This brief covers 10 crystals that contain oxygen. Their band gaps, as listed in the table, were calculated with optB88-vdW in SIESTA 5.4.2. The geometries were not optimised in these runs but taken from relaxations performed with PBEsol. Mean atomic mass is included as a quantity fixed by the formula, independent of the calculations.

| crystal | mean atomic mass (u) | band gap (eV) |
|---|---|---|
| Zn3CdO4 (R3m) | 46.6 | 0.2 |
| BaWO4 (I4_1/a) | 64.2 | 4.6 |
| Sr6GeSnO2 (Pmma) | 74.9 | 0.0 |
| Sr3ZrHf2O9 (P4/mmm) | 57.0 | 3.5 |
| La2WO6 (I-42m) | 62.0 | 4.1 |
| WPbO4 (I4_1/a) | 75.8 | 3.1 |
| TlSn2SbO6 (Amm2) | 66.0 | 0.7 |
| NaLaRu2O6 (P4/mmm) | 46.0 | 0.0 |
| Hf2N2O (C2/m) | 80.2 | 2.0 |
| ZrHf2TiO8 (P-4m2) | 52.0 | 2.4 |

Sr6GeSnO2 (mean atomic mass 74.9 u, band gap 0.0 eV) and WPbO4 (mean atomic mass 75.8 u, band gap 3.1 eV) are nearly matched in the first property and distinct in the second. For these crystals, mean atomic mass and band gap vary largely independently of one another. Of the crystals listed, 3 contain tungsten. Their mean band gap is 3.9 eV, while that of the others is 1.3 eV.